Mean nearest-neighbour distance, minimum optical phonon frequency and maximum zone-centre phonon frequency without LO shift computed for a set of crystals that contain magnesium

Below are calculated mean nearest-neighbour distance, minimum optical phonon frequency and maximum zone-centre phonon frequency without LO shift for 17 crystals that contain magnesium. The method throughout is PET-OMat-S, and the code is UPET.

| crystal | structure | mean nearest-neighbour distance (Å) | min. optical phonon at Γ (cm⁻¹) | max. phonon at Γ, no LO shift (cm⁻¹) |
|---|---|---|---|---|
| NaLiMg2Pd2H6 | P-3m1 | 1.869 | −554.2 | 1874.20 |
| MgV2SiO8 | Amm2 | 1.730 | −177.3 | 908.09 |
| Mg2SiGeN4 | Pc | 1.854 | 171.1 | 853.59 |
| MgCoO2 | P4/mmm | 1.988 | −244.6 | 695.37 |
| MgGeN2 | P-6m2 | 2.047 | −82.9 | 620.89 |
| Ca2MgHgI2N2 | Cmm2 | 2.377 | 47.6 | 528.97 |
| Mg4As2S | P-6m2 | 2.521 | 37.1 | 429.62 |
| MgIr2Si | Heusler | 2.611 | 156.6 | 367.42 |
| MgCd2HgS4 | P3m1 | 2.536 | 25.7 | 340.54 |
| MgZnFeNi | Pmm2 | 2.604 | 98.4 | 329.64 |
| Mg4TeSe2S | Pm | 2.558 | 47.4 | 312.13 |
| MgW | Cmmm | 2.727 | 107.5 | 286.90 |
| MgZnPbSe3 | P3m1 | 2.622 | 12.7 | 284.80 |
| Mg4As2Se | P4/mmm | 2.689 | 46.4 | 281.84 |
| Mg6SnAs | Amm2 | 2.923 | 46.6 | 280.75 |
| MgCd5Te3Se3 | P3m1 | 2.728 | 19.4 | 244.70 |
| MgPb2SeS2 | P-3m1 | 2.867 | 45.5 | 237.31 |

The largest mean nearest-neighbour distance belongs to Mg6SnAs, with 2.923 Å, and the smallest mean nearest-neighbour distance to MgV2SiO8, with 1.730 Å. Where the maximum zone-centre phonon frequency without LO shift is higher, the mean nearest-neighbour distance is usually smaller. An exception to watch for is MgIr2Si. Its maximum zone-centre phonon frequency without LO shift of 367.42 cm⁻¹ is above the 312.13 cm⁻¹ of Mg4TeSe2S, and still its mean nearest-neighbour distance (2.611 Å) is larger than that of Mg4TeSe2S (2.558 Å).

Read the minus signs in the frequency column as imaginary frequencies. A structure that shows one is not stable in this form, however reasonable it looks otherwise.